### Results for distance to the site's neighbours and maximum atomic spin moment of point defects in crystals that contain iron

Calculated values of the distance to the site's neighbours and maximum atomic spin moment are reported here for 9 point defects in crystals that contain iron. All calculations were carried out in GPAW at the PBEsol level.

| crystal | crystal structure | defect | mean distance to neighbours (Å) | max. spin moment of an atom (μB) |
|---|---|---|---|---|
| TiFe | CsCl type | 12.5% Co | 2.54 | 0.3 |
| Fe3Sn | Fm-3m | Pb-doped, cell of 32 atoms | 2.60 | 2.6 |
| Fe3Pt | Cu3Au type | 25% Pb | 2.67 | 2.5 |
| Na4MnFeCl8 | P2/m | 12.5% Pb | 2.91 | 4.3 |
| Fe3Ge | Cu3Au type | 12.5% Si | 2.52 | 2.1 |
| Fe3Co2Ni7 | Pmm2 | 14.3% Pt | 2.56 | 2.9 |
| FeI2 | – | 25% Ga, sheet | 2.87 | 3.2 |
| Al2Fe | I4/mmm | 20% Ag | 2.64 | 0.3 |
| FeSi | P2_13 | 12.5% P | 2.54 | 0.2 |

For Na4MnFeCl8 with 12.5% Pb a distance to the site's neighbours of 2.91 Å was obtained, the largest in the set, and for Fe3Ge with 12.5% Si one of 2.52 Å, the smallest. Where the distance to the site's neighbours is larger, the maximum atomic spin moment is mostly larger too. An exception is found in Fe3Pt with 25% Pb and Fe3Co2Ni7 with 14.3% Pt: the distance to the site's neighbours of Fe3Pt with 25% Pb is larger (2.67 Å against 2.56 Å), yet its maximum atomic spin moment is smaller (2.5 μB against 2.9 μB).